Calculated lattice parameter a, density and band gap of crystals of space group I4/mcm that contain oxygen

For 8 crystals of space group I4/mcm that contain oxygen, the lattice parameter a, density and band gap were calculated with HSE06 using VASP. The results are given below.

| crystal | a (Å) | density (g/cm³) | band gap (eV) |
|---|---|---|---|
| SnPbO3 | 5.71 | 9.2 | 3.0 |
| SrHfO3 | 5.73 | 7.7 | 5.7 |
| SrSnO3 | 5.68 | 6.4 | 3.5 |
| CaSnO3 | 5.56 | 5.5 | 4.1 |
| SrZrO3 | 5.77 | 5.4 | 5.2 |
| TiZnO3 | 5.31 | 5.2 | 3.1 |
| SrTiO3 | 5.51 | 5.1 | 3.4 |
| CaTiO3 | 5.36 | 4.1 | 3.8 |

At 5.77 Å, the lattice parameter a of SrZrO3 is the largest in the set. That of TiZnO3, 5.31 Å, is the smallest. Crystals with a higher density tend to have a larger lattice parameter a. The tendency does not hold for SnPbO3 and SrZrO3. Although SnPbO3 has the higher density, 9.2 g/cm³ compared with 5.4 g/cm³, its lattice parameter a of 5.71 Å is smaller than the 5.77 Å of SrZrO3.